Below are the minimum direct gap, electron affinity and ionisation energy of 19 films that contain silicon, obtained from HSE06@PBE calculations in GPAW. Structural relaxation preceded these calculations and used PBEsol.

```
crystal,crystal structure,film,minimum direct gap (eV),electron affinity (eV),ionisation energy (eV)
Al2SiGeO7(010),Cm,3.9 Å,2.96,4.14,7.098
Si3Sn(11-20),R3m,"4.0 Å, H-capped",2.72,2.71,5.431
Si2Ge2Cl(010),–,"13 Å, H-capped, Cl at the surface",1.16,5.02,5.931
ZrSiO4(110),F-43m,8.8 Å,2.88,4.30,7.168
ZnSiS3(010),Cc,5.6 Å,2.80,4.36,7.130
Si5Ge(11-20),P3m1,"7.8 Å, H-capped",1.85,3.24,5.090
Si2Sn(11-20),P3m1,"6.2 Å, H-capped",2.06,3.07,5.129
Si3GeSn2(100),Imm2,"6.2 Å, H-capped",1.67,3.28,4.950
Si2GeN4(010),P2_1/m,6.0 Å,2.96,4.10,7.054
SiO2(0001),P3_221,16.3 Å,5.82,4.00,9.760
Y2Si2O7(010),P2_1/c,16.2 Å,5.97,1.91,7.877
LiSiNO(100),Pca2_1,10.4 Å,5.15,1.92,7.024
SiGe(10-10),wurtzite,"16.9 Å, H-capped",1.26,3.38,4.638
ZnSiN2(11-20),R3m,9.2 Å,2.57,3.81,6.384
Si2Ge2F(010),–,"13 Å, H-capped, F at the surface",1.15,6.10,7.004
SnSiO4(100),I-4,10.5 Å,4.34,5.01,9.347
SiC(11-20),wurtzite,"6.2 Å, H-capped",4.42,1.51,5.933
Si5Sn(010),Imm2,"17.8 Å, H-capped",1.13,3.46,4.598
Si2CN4(010),P2_1/m,5.5 Å,3.89,3.11,6.947
```

The lowest ionisation energy, 4.598 eV, belongs to Si5Sn(010), and the highest, 9.760 eV, to SiO2(0001). Ordered by minimum direct gap, the crystals fall roughly into the same order of ionisation energy. SiC(11-20) is an exception: its minimum direct gap is larger than that of ZnSiS3(010) (4.42 eV against 2.80 eV), yet its ionisation energy is lower (5.933 eV against 7.130 eV). SnSiO4(100) and SiC(11-20) are almost alike in minimum direct gap, at 4.34 eV and 4.42 eV, while their values of ionisation energy, 9.347 eV and 5.933 eV, are well apart.